Computed volume per atom and density for crystals that contain zirconium

Using Quantum ESPRESSO 7.5, I obtained the volume per atom and density of 14 crystals that contain zirconium at the PBEsol level. These calculated values are listed in the table.

```
crystal             volume per atom (Å³)  density (g/cm³)
ZrHg3 (Cu3Au type)                20.784             13.8
ZrHf3N4 (Pmmm)                    11.479             12.3
Zr3Hf4N7 (R-3m)                   11.557             11.1
Zr2WMo3N6 (P3m1)                  10.463              9.8
ZrHfMo4N6 (C2/m)                  10.593              9.6
Zr2GaSb (Amm2)                    20.388              7.6
ZrTi3N4 (R-3m)                     9.913              6.1
Zr2SiGeO8 (Pmmm)                  10.885              5.2
ZrTiNb2Si8 (C222)                 14.642              5.2
ZrSi (NiAs type)                  20.051              4.9
ZrSiO4 (Cmmm)                     10.279              4.9
ZrTiGe2O6 (Pmm2)                  13.088              4.8
ZrTiO4 (Cm)                       13.248              4.2
ZrSi5C6 (P3m1)                    11.229              3.7
```

Knowing the density of a crystal here gives no clear indication of its volume per atom. Dividing the mean atomic mass in u by the volume per atom in Å³ gives the density in u/Å³, and a factor of 1.6605 converts this to g/cm³. The 5 crystals that contain nitrogen have a mean volume per atom of 10.801 Å³, compared with 14.955 Å³ for the remaining ones. At 20.784 Å³, the volume per atom of ZrHg3 is the largest in the table. The smallest volume per atom, 9.913 Å³, belongs to ZrTi3N4.